Below you'll find the substitution energy and density of states near the Fermi level of 9 indium-doped crystals. Everything was calculated in VASP at the LDA level.

| crystal | crystal structure | defect | substitution energy (eV) | DOS within 0.4 eV of the Fermi level (states/eV per atom) |
|---|---|---|---|---|
| CrWMo2N4 | P-3m1 | In-doped, cell of 32 atoms | 4.1 | 0.462 |
| MoN | P6_3mc | In-doped, cell of 32 atoms | 4.0 | 0.402 |
| BaSrNb2O6 | Fm-3m | In-doped, cell of 30 atoms | 3.2 | 0.191 |
| CoNiSi4 | R-3m | In-doped, cell of 24 atoms | 1.9 | 0.226 |
| ZnBe4Pd | F-43m | In-doped, cell of 24 atoms | 0.9 | 0.145 |
| Ti4AlGeC2 | P-6m2 | In-doped, cell of 32 atoms | 0.8 | 0.372 |
| CdPbTe2 | R-3m | In-doped, cell of 28 atoms | 0.1 | 0.194 |
| Pt2SiGe | Pmc2_1 | In-doped, cell of 32 atoms | 0.0 | 0.242 |
| NiSnSb2 | R3m | In-doped, cell of 28 atoms | -1.1 | 0.462 |

Sorting by density of states near the Fermi level doesn't put substitution energy in any recognisable order here. In-doped BaSrNb2O6 and In-doped CdPbTe2 have nearly the same density of states near the Fermi level, 0.191 states/eV per atom and 0.194 states/eV per atom, but their substitution energy differs clearly: 3.2 eV against 0.1 eV.